# Computed substitution energy and change in volume per atom for antimony-doped crystals that contain selenium

The table below lists the substitution energy and change in volume per atom of 18 antimony-doped crystals that contain selenium, which I calculated with PET-MAD-S 1.6 in UPET 0.3.1.

```
crystal       crystal structure                      defect  substitution energy (eV)  change in volume (%)
SnPb2TeSe2                 C2/m  Sb-doped, cell of 30 atoms                     0.844                -0.148
Sn2Pb3Se3S2                  Cm  Sb-doped, cell of 30 atoms                     1.241                 2.188
Cd2Hg2SeS3                  R3m  Sb-doped, cell of 32 atoms                     1.063                 1.248
Pb3SeS2                   P-3m1  Sb-doped, cell of 24 atoms                     1.852                 1.652
CdSnSe2                  P4/mmm  Sb-doped, cell of 32 atoms                     1.394                 1.462
Cu3AsSe4                  I-42m  Sb-doped, cell of 32 atoms                     0.849                 1.232
Zn2TeSe                   P-4m2  Sb-doped, cell of 32 atoms                     1.478                 0.072
SnPb3Te3Se               P4/mmm  Sb-doped, cell of 32 atoms                     1.311                -0.302
CdPbSeS                     R3m  Sb-doped, cell of 28 atoms                     1.380                -0.738
MgSe                  rock salt  Sb-doped, cell of 32 atoms                     3.594                 2.023
SnSe                  rock salt  Sb-doped, cell of 32 atoms                     0.571                 6.803
Hg4Se3S                    P3m1  Sb-doped, cell of 32 atoms                     1.095                 1.995
InCuSe2                   I-42d  Sb-doped, cell of 32 atoms                     2.108                 1.215
Sn2Pb3SeS4                   Cm  Sb-doped, cell of 30 atoms                     0.915                 1.857
HfTiSe4                      Pc  Sb-doped, cell of 24 atoms                     2.037                 1.002
Zn4Hg2Te3Se3               P3m1  Sb-doped, cell of 36 atoms                     1.201                -0.340
MgHgSe2                   P-4m2  Sb-doped, cell of 32 atoms                     2.091                 1.485
LiInSe2                I4_1/amd  Sb-doped, cell of 32 atoms                     2.484                 1.663
```

The lowest substitution energy in this set is that of Sb-doped SnSe (0.571 eV), and the highest is that of Sb-doped MgSe (3.594 eV). In this table I see no clear relation between the change in volume per atom and the substitution energy. Each defect is neutral. Atoms added or removed are exchanged with the pure elements, and the energies are given on that basis.